## Calculated mean nearest-neighbour distance, formation energy and band gap of crystals of space group R3 that contain oxygen

We used VASP with PBEsol to calculate the mean nearest-neighbour distance, formation energy and band gap of 10 crystals of space group R3 that contain oxygen. The table shows the values.

| crystal | mean nearest-neighbour distance (Å) | formation energy (eV/atom) | band gap (eV) |
|---|---|---|---|
| TiVMnFeO6 | 1.9111 | -2.177 | 0.00 |
| LaSc2InO6 | 2.1201 | -2.987 | 3.16 |
| HfTiMn2O6 | 1.9814 | -2.577 | 1.32 |
| Cu2SiGeO6 | 1.8480 | -1.515 | 0.00 |
| TiAl3O6 | 1.8802 | -3.020 | 0.00 |
| Sc2FeRuO6 | 1.9986 | -2.315 | 0.00 |
| La5YO9 | 2.3543 | -3.531 | 3.85 |
| Lu2MgHfO6 | 2.0766 | -3.441 | 4.50 |
| NbAg2BiO6 | 2.0763 | -1.242 | 0.00 |
| ScAlO3 | 1.9314 | -3.324 | 4.42 |

- The band gap tends to be smaller in crystals whose formation energy is higher.
- The tendency does not hold for HfTiMn2O6 and TiAl3O6. Although the formation energy of HfTiMn2O6 is higher (-2.577 eV/atom against -3.020 eV/atom), its band gap is larger (1.32 eV against 0.00 eV).
- LaSc2InO6 and TiAl3O6 have nearly the same formation energy, -2.987 eV/atom and -3.020 eV/atom. Their band gaps differ clearly, 3.16 eV against 0.00 eV.